The table lists ionisation energy, electron affinity and band gap for 10 films that contain iodine. All values were calculated with HSE06@PBE in GPAW. PBE was used for the relaxation that preceded these calculations.

| crystal | crystal structure | film | ionisation energy (eV) | electron affinity (eV) | band gap (eV) |
|---|---|---|---|---|---|
| Zn2As3I(001) | C2/c | 3.9 Å | 5.43 | 3.6 | 1.81 |
| LiI(110) | rock salt | 17.0 Å | 6.54 | 1.9 | 4.68 |
| Cs2SnI6(111) | Fm-3m | 20.9 Å | 6.34 | 5.2 | 1.11 |
| RbNaICl(110) | P4mm | 9.7 Å | 6.39 | 1.6 | 4.75 |
| Ag2IBr(100) | P4/nmm | 6.4 Å | 6.10 | 4.6 | 1.45 |
| BiSI(010) | Pnma | 4.2 Å | 6.86 | 4.2 | 2.62 |
| BaI2(001) | Pnma | 10.8 Å | 7.28 | 2.2 | 5.04 |
| Cs2IF(11-20) | R-3m | 9.6 Å | 5.85 | 1.5 | 4.34 |
| Mg2AsI(11-20) | R3m | 8.9 Å | 5.55 | 3.5 | 2.03 |
| Li4ICl3(10-10) | – | 14 Å, I at the surface | 6.31 | 2.0 | 4.34 |

Cs2SnI6(111) has the largest electron affinity in the table, 5.2 eV. Cs2IF(11-20) has the smallest electron affinity, 1.5 eV. Crystals with a larger band gap tend to have a smaller electron affinity. BaI2(001) and Cs2IF(11-20) go against this. BaI2(001) has the larger band gap (5.04 eV against 4.34 eV) but the larger electron affinity (2.2 eV against 1.5 eV).